The table lists the band gaps of 8 crystals that contain tin, calculated with LDA in SIESTA. The structures used here were obtained from an earlier relaxation with rVV10. The mean atomic mass requires no calculation, as the formula determines it.

```
crystal             mean atomic mass (u)  band gap (eV)
GeSnBr4 (P4/nmm)                    85.2           1.31
SnS2 (CdI2 type)                    60.9           0.85
Cd3Sn5O8 (Cm)                       66.2           0.33
GeSnSb4Te8 (R-3m)                  121.4           0.20
CdSnBr4 (P4/nmm)                    91.8           0.16
MoSn2Se6 (C2/m)                     89.7           0.00
ZnCuSn2O4 (P4/nmm)                  53.8           0.00
CdSnTeSe2 (R3m)                    103.3           0.00
```

Across these crystals, the mean atomic mass does not follow the band gap in any evident way.